### A table of computed shear modulus, Debye temperature and Poisson's ratio for crystals that contain bismuth

This table gives computed shear modulus, Debye temperature and Poisson's ratio for 9 crystals that contain bismuth. The calculations used PET-OMat-S as implemented in UPET. The mean atomic mass column requires no calculation. The formula alone determines it.

```
crystal                mean atomic mass (u)  shear modulus (GPa)  elastic Debye temperature (K)  Poisson's ratio
Ga4In4BiSb3As4 (R3m)                 100.76                   25                            227            0.260
MgMnBi (half-Heusler)                 96.07                    9                            133            0.402
LiMgBi (half-Heusler)                 80.08                   17                            201            0.282
Li4MgBi3 (I4/mmm)                     84.88                   16                            190            0.292
InFeBi2O6 (R3)                        68.46                   40                            305            0.324
CaMnBiAs (I4/mmm)                     94.73                   23                            217            0.276
AlB3Bi2As2 (Cm)                       78.40                   45                            321            0.252
La4BiSb3 (Pm-3m)                     141.24                   25                            196            0.276
NiPdBi2 (P-3m1)                      145.77                   31                            201            0.340
```

Crystals with a higher shear modulus tend to have a higher Debye temperature. The trend is not strict. The trend does not hold for La4BiSb3 and LiMgBi. La4BiSb3 has a shear modulus of 25 GPa, which is higher than the 17 GPa of LiMgBi. Its Debye temperature of 196 K is still lower than the 201 K of LiMgBi. The shear modulus spans from 9 GPa for MgMnBi to 45 GPa for AlB3Bi2As2.

Calculations of this kind do not establish that each crystal can be made. Some of these crystals exist only on paper.